### Computed band gap, effective electron mass and effective hole mass for crystals that contain tin

The table below lists the band gap, effective electron mass and effective hole mass of 11 crystals that contain tin, calculated at the PBEsol level with the unnamed plane-wave code.

| crystal | band gap (eV) | electron mass (mₑ) | hole mass (mₑ) |
|---|---|---|---|
| ZnGa2SnN4 (I-42m) | 0.682 | 0.087 | 0.2 |
| SiGe2SnO8 (Imm2) | 1.758 | 0.255 | 1.4 |
| LaNbSn2O6 (Fm-3m) | 1.191 | 0.258 | 0.5 |
| SnSiO4 (Cmmm) | 2.108 | 0.272 | 1.3 |
| SiGe2SnO8 (P3m1) | 2.712 | 0.397 | 2.8 |
| Ba3Hf2SnO9 (P4/mmm) | 2.779 | 0.435 | 1.3 |
| HfSnO4 (P-3m1) | 2.280 | 0.473 | 1.6 |
| Hf3SnO8 (Amm2) | 2.961 | 0.518 | 1.4 |
| Hf2SnO6 (P-3m1) | 2.589 | 0.566 | 1.0 |
| ZrSiSn2O8 (P3m1) | 2.938 | 0.742 | 3.4 |
| Zr2CoAuSn2 (R3m) | 0.852 | 1.161 | 0.5 |

In general, a larger effective hole mass goes along with a larger band gap in this set. For SiGe2SnO8 (Imm2) and Hf2SnO6 the tendency does not hold. With 1.4 mₑ, the effective hole mass of SiGe2SnO8 (Imm2) is larger than the 1.0 mₑ of Hf2SnO6, yet its band gap, 1.758 eV, is smaller than 2.589 eV. A mean band gap of 2.652 eV is found for the 4 crystals that contain hafnium, against 1.749 eV for the remaining crystals.

The band gaps obtained with PBEsol are, as a rule, smaller than those found by measurement.